### Films that contain mercury: minimum direct gap, surface energy and ionisation energy

Listed here are 11 films that contain mercury together with their minimum direct gap, surface energy and ionisation energy, each calculated with PBEsol in Quantum ESPRESSO.

| crystal | crystal structure | film | minimum direct gap (eV) | surface energy (J/m²) | ionisation energy (eV) |
|---|---|---|---|---|---|
| CdHgSeS(11-20) | R3m | 4.2 Å | 1.49 | 0.230 | 5.6 |
| MgHg2Te2S(100) | Imm2 | 4.5 Å | 1.02 | 0.248 | 5.3 |
| ZnHgS2(11-20) | P3m1 | 5.9 Å | 1.80 | 0.295 | 6.0 |
| Hg2TeSe(11-20) | R3m | 11.2 Å | 0.28 | 0.168 | 5.0 |
| HgCdTe2(11-20) | R3m | 9.2 Å | 0.93 | 0.217 | 5.1 |
| Zn2HgSeS2(100) | Imm2 | 5.9 Å | 1.61 | 0.393 | 5.7 |
| CdHgTeS(11-20) | R3m | 6.5 Å | 0.97 | 0.223 | 5.4 |
| MgZnHg3Te5(100) | Imm2 | 4.5 Å | 1.50 | 0.198 | 5.2 |
| Zn2CdHg3Te6(010) | Cm | 13.4 Å | 0.94 | 0.188 | 5.1 |
| ZnHg4Te5(11-20) | R3m | 4.5 Å | 1.44 | 0.152 | 5.1 |
| ZnCdHgSe3(11-20) | P3m1 | 4.2 Å | 1.70 | 0.229 | 5.6 |

On the whole, the surface energy is higher where the ionisation energy is higher, though the tendency is not strict. The tendency does not hold for ZnCdHgSe3(11-20) and MgHg2Te2S(100). Although the ionisation energy of ZnCdHgSe3(11-20) is higher (5.6 eV, compared with 5.3 eV), its surface energy of 0.229 J/m² is lower than the 0.248 J/m² of MgHg2Te2S(100). Of the crystals in the table, Zn2HgSeS2(100) has the highest surface energy (0.393 J/m²) and ZnHg4Te5(11-20) the lowest (0.152 J/m²).